We calculate the shear modulus and longitudinal speed of sound of 11 crystals that contain indium with PET-OMAD-S in UPET 0.3.1 and collect the values in the table below. We obtain the mean atomic mass from the formula, not from the calculations.

```json
[
  {"crystal": "GaIn3N4 (Pm-3m)", "shear modulus (GPa)": 106, "mean atomic mass (u)": 58.78, "longitudinal speed of sound (km/s)": 6.3},
  {"crystal": "In2AsP (Imma)", "shear modulus (GPa)": 31, "mean atomic mass (u)": 83.88, "longitudinal speed of sound (km/s)": 4.1},
  {"crystal": "AlGaInP3 (P3m1)", "shear modulus (GPa)": 36, "mean atomic mass (u)": 50.74, "longitudinal speed of sound (km/s)": 5.6},
  {"crystal": "Al2In6Sb7As (Cm)", "shear modulus (GPa)": 21, "mean atomic mass (u)": 104.38, "longitudinal speed of sound (km/s)": 3.7},
  {"crystal": "InAgS2 (I-42d)", "shear modulus (GPa)": 15, "mean atomic mass (u)": 71.70, "longitudinal speed of sound (km/s)": 4.0},
  {"crystal": "In7BAs8 (Pmm2)", "shear modulus (GPa)": 25, "mean atomic mass (u)": 88.37, "longitudinal speed of sound (km/s)": 4.0},
  {"crystal": "GaIn3Te4 (Pmmm)", "shear modulus (GPa)": 18, "mean atomic mass (u)": 115.57, "longitudinal speed of sound (km/s)": 3.2},
  {"crystal": "GaInAsP (P-4m2)", "shear modulus (GPa)": 33, "mean atomic mass (u)": 72.61, "longitudinal speed of sound (km/s)": 4.6},
  {"crystal": "ScInN2 (Pmc2_1)", "shear modulus (GPa)": 42, "mean atomic mass (u)": 46.95, "longitudinal speed of sound (km/s)": 6.0},
  {"crystal": "LiInGe (half-Heusler)", "shear modulus (GPa)": 31, "mean atomic mass (u)": 64.80, "longitudinal speed of sound (km/s)": 4.1},
  {"crystal": "Al2Ga2InAs5 (Cm)", "shear modulus (GPa)": 33, "mean atomic mass (u)": 68.28, "longitudinal speed of sound (km/s)": 4.7}
]
```

Crystals with a higher shear modulus mostly have a higher longitudinal speed of sound as well. Compare Al2In6Sb7As with InAgS2: Al2In6Sb7As has the higher shear modulus (21 GPa versus 15 GPa) but the lower longitudinal speed of sound (3.7 km/s versus 4.0 km/s). GaIn3N4 has the highest longitudinal speed of sound in the table, 6.3 km/s, and GaIn3Te4 the lowest, 3.2 km/s.